Results for crystals that contain tin: density, formation energy and mean nearest-neighbour distance

For 19 crystals that contain tin, the table gives the density, formation energy and mean nearest-neighbour distance. The values come from calculations with LDA, carried out in VASP. No calculation enters the mean atomic mass. It is derived from the formula of each crystal. With LDA, volumes tend to come out slightly too small. Densities accordingly come out slightly too high.

```
crystal      structure  density (g/cm³)  mean atomic mass (u)  formation energy (eV/atom)  mean nearest-neighbour distance (Å)
Si7SnC8           P3m1              3.9                    26                     −0.0590                                 1.89
Mg2SnPF3        P4/mmm              3.6                    36                     −1.8520                                 2.39
SiSnC3             R3m              5.3                    37                      0.7758                                 1.85
CaSnO3             R3m              5.3                    41                     −2.4953                                 2.07
CaSnO3            Pnma              5.7                    41                     −2.6754                                 2.10
Ba2Si2SnO8        P4bm              5.1                    44                     −2.9765                                 1.82
Na6ZnSn2          C2/m              3.1                    49                     −0.1756                                 2.92
Ba2TiSnO6         P4mm              6.8                    54                     −3.0699                                 2.12
WSnO5             Amm2              6.6                    55                     −2.1222                                 1.89
Sn3N4             P31c              5.9                    59                      0.0299                                 2.02
Hf3SnO8           Pmm2             10.1                    65                     −3.4600                                 2.03
MgZn3Sn2Se6       P31m              5.0                    78                     −0.5046                                 2.49
V6SnPb            Pm-3              9.0                    79                      0.0540                                 2.46
SnSe2           I4/mcm              6.3                    92                     −0.2405                                 2.62
Si3Sn4Pb          Pmm2              5.5                    96                      0.2010                                 2.60
CuAg2Sn         P2_1/m             10.2                    99                      0.0070                                 2.71
CuPtSn2          P-3m1             11.0                   124                     −0.3555                                 2.64
InAuPdSn         F-43m             11.8                   134                     −0.0457                                 2.91
AuSn4             Ccce              9.2                   134                     −0.1199                                 2.84
```

The mean nearest-neighbour distance ranges from 1.82 Å for Ba2Si2SnO8 to 2.92 Å for Na6ZnSn2. As a rule, a higher mean atomic mass goes with a larger mean nearest-neighbour distance, though the rule need not hold for every pair. WSnO5 and Mg2SnPF3 form an exception. The mean atomic mass of WSnO5 (55 u) is higher than that of Mg2SnPF3 (36 u). Even so, the mean nearest-neighbour distance of WSnO5 (1.89 Å) is smaller than that of Mg2SnPF3 (2.39 Å).